Calculated band gaps of crystals that contain oxygen

The table lists the band gaps of 7 crystals that contain oxygen, as calculated with HSE06 in the unnamed plane-wave code. All crystal structures had first been relaxed with PBEsol before the values were calculated. The mean atomic mass is not a result of the calculations but follows directly from the formula.

| crystal | structure | mean atomic mass (u) | band gap (eV) |
|---|---|---|---|
| TiNbO4 | Pc | 34.13 | 0.000 |
| HfTiNb2O8 | Cm | 45.01 | 0.000 |
| ScInO3 | P6_3/mmc | 41.55 | 3.939 |
| ZrMoO5 | Pm | 38.17 | 1.861 |
| SnO2 | P3_121 | 50.24 | 3.341 |
| LaSbO4 | Cmc2_1 | 54.11 | 3.967 |
| HfGeSn2O8 | Pm | 51.38 | 3.388 |

The mean atomic mass is mostly higher where the band gap is larger. Against this trend, the mean atomic mass of ScInO3 (41.55 u) is lower than that of SnO2 (50.24 u), even though the band gap of ScInO3 (3.939 eV) is larger than that of SnO2 (3.341 eV). A close match in the band gap is found between ScInO3 and LaSbO4 (3.939 eV and 3.967 eV). Their mean atomic masses, 41.55 u and 54.11 u, are clearly apart.